Listed below are 12 films with (110) faces together with their density of states near the Fermi level and work function. The values come from rSCAN calculations performed in GPAW 26.7.0. The geometries were taken from an earlier relaxation performed with PBEsol.

```
crystal        crystal structure                    film  DOS within 0.2 eV of the Fermi level (states/eV per atom)  work function (eV)
Ba3Sr(110)                 Fm-3m                   6.8 Å                                                      1.435                 2.5
NiMo(110)                 P4/mmm                  11.1 Å                                                      0.947                 4.4
BeCo(110)              CsCl type                   3.6 Å                                                      0.727                 4.9
CoSi2(110)              fluorite                   9.4 Å                                                      0.539                 5.1
TaAlCuIr(110)                  –  8 Å, Ta at the surface                                                      0.530                 4.4
TiSiGe(110)                 F222                   8.4 Å                                                      0.508                 4.1
Al2CuIr(110)                   –  8 Å, Al at the surface                                                      0.396                 4.9
Al4Cu(110)                  Immm                   9.0 Å                                                      0.375                 4.0
Si(110)                 I4_1/amd                  21.9 Å                                                      0.359                 4.9
Li3Au(110)                 Fm-3m                  13.2 Å                                                      0.323                 3.2
Al2Cu(110)          antifluorite                  10.1 Å                                                      0.320                 4.6
Ga2Cu(110)          antifluorite                  10.2 Å                                                      0.302                 4.6
```

The work functions and densities of states near the Fermi level listed here do not follow each other in any evident way. Among the crystals listed, Ba3Sr(110) has the highest density of states near the Fermi level, at 1.435 states/eV per atom, while Ga2Cu(110) has the lowest, at 0.302 states/eV per atom. Of the crystals in the table, 5 contain copper. Their mean density of states near the Fermi level is 0.385 states/eV per atom, while that of the rest is 0.691 states/eV per atom.